# Poisson's ratio, mean nearest-neighbour distance and minimum optical phonon frequency for a set of crystals that contain calcium

Calculations with PET-OMAD-S, carried out in UPET, give the Poisson's ratio, mean nearest-neighbour distance and minimum optical phonon frequency of the 15 crystals that contain calcium listed below.

```
crystal                    Poisson's ratio  mean nearest-neighbour distance (Å)  min. optical phonon at Γ (cm⁻¹)
Ca3BiN (Pm-3m)                       0.162                               2.6225                              100
Ca2MgSe3 (P-3m1)                     0.240                               2.8387                               90
Ca2Mg4Bi3P (P3m1)                    0.241                               2.8564                               43
CaZn2SbN (Pmmm)                      0.259                               2.3244                               71
Ca2Si (antifluorite)                 0.267                               3.0679                              187
CaSnO3 (cubic perovskite)            0.272                               2.1763                             -143
CaAl2Se4 (I-4)                       0.279                               2.4709                               77
Ca2SnSb (Amm2)                       0.286                               3.0860                               40
CaIn2Sn (P4/mmm)                     0.288                               3.2536                               69
CaRh2Ge2 (I4/mmm)                    0.293                               2.5777                              138
CaNi2Si2 (I4/mmm)                    0.294                               2.4361                              136
CaPd2Si2 (I4/mmm)                    0.329                               2.5588                              119
CaAl2Ga2 (P-3m1)                     0.340                               2.6759                              107
CaCl2 (Pnnm)                         0.340                               2.7175                               47
CaAuAs (half-Heusler)                0.392                               2.8077                               95
```

Of all the entries, CaIn2Sn reaches the largest mean nearest-neighbour distance and CaSnO3 the smallest mean nearest-neighbour distance, at 3.2536 Å and 2.1763 Å respectively. No clear relation between minimum optical phonon frequency and mean nearest-neighbour distance appears in this table.

Imaginary phonon frequencies appear in the table with a negative sign. Their presence indicates that the structure, as given, is not a stable form.